The table covers 10 crystals that contain carbon. Each row gives elastic constant C33, bulk modulus, maximum zone-centre phonon frequency without LO shift and mean nearest-neighbour distance as calculated with PET-OMat-S, using UPET.

\begin{tabular}{lrrrrr}
\hline
crystal & structure & C33 (GPa) & bulk modulus (GPa) & max. phonon at Γ, no LO shift (cm⁻¹) & mean nearest-neighbour distance (Å) \\
\hline
V4WCN4 & P3m1 & 783.6 & 335 & 711 & 2.0866 \\
Ti2VCN2 & I4/mmm & 455.2 & 268 & 660 & 2.0891 \\
Ti3Mo2C2N3 & R3m & 405.1 & 270 & 661 & 2.1266 \\
SiGe3C & R3m & 197.8 & 81 & 628 & 2.1824 \\
Hf3V2CN4 & R3m & 404.1 & 236 & 634 & 2.1826 \\
Hf2W2C3 & R-3m & 381.9 & 237 & 659 & 2.2036 \\
WC & WC type & 922.7 & 377 & 613 & 2.2107 \\
Ti3V3Tl2C2 & P-4m2 & 244.7 & 150 & 684 & 2.2478 \\
Hf5NbCN5 & P3m1 & 405.1 & 255 & 615 & 2.2590 \\
Hf4In2CN & P-3m1 & 223.9 & 133 & 611 & 2.4731 \\
\hline
\end{tabular}

The bulk modulus ranges from 81 GPa for SiGe3C up to 377 GPa for WC. I see a tendency for the elastic constant C33 to be higher in crystals whose bulk modulus is higher. Compare Ti3Mo2C2N3 with Ti2VCN2. The bulk modulus is 270 GPa for Ti3Mo2C2N3 and 268 GPa for Ti2VCN2. The elastic constant C33 is 405.1 GPa and 455.2 GPa. So Ti3Mo2C2N3 has the higher bulk modulus and yet the lower elastic constant C33. The mean bulk modulus is 316 GPa among the crystals that contain tungsten (there are 3) and 199 GPa among the others.